# Computed densities for a set of crystals that contain lead

Calculations with N12 in VASP give the densities of the 10 crystals that contain lead listed below. The mean atomic mass in the table follows from the formula alone and needs no calculation.

| crystal | structure | density (g/cm³) | mean atomic mass (u) |
|---|---|---|---|
| CdCu2PbTe4 | I-42m | 6.5 | 119.6 |
| Zn2Pb2As3P | C2 | 6.5 | 100.1 |
| PbSe | rock salt | 8.2 | 143.1 |
| CdSnPbS3 | P3m1 | 6.4 | 89.1 |
| PbO | rock salt | 10.6 | 111.6 |
| PbO2 | rutile | 9.4 | 79.7 |
| TiZn2PbO6 | R3 | 7.2 | 48.2 |
| PbTe | rock salt | 8.1 | 167.4 |
| HgSnPbS3 | P3m1 | 7.3 | 103.8 |
| Pb2SO | Pmma | 9.0 | 115.6 |

The highest density belongs to PbO (10.6 g/cm³), the lowest density to CdSnPbS3 (6.4 g/cm³). Sorting by mean atomic mass leaves the density without a recognisable pattern. For the density, the mean is 9.1 g/cm³ over the 4 crystals that contain oxygen and 7.2 g/cm³ over all others.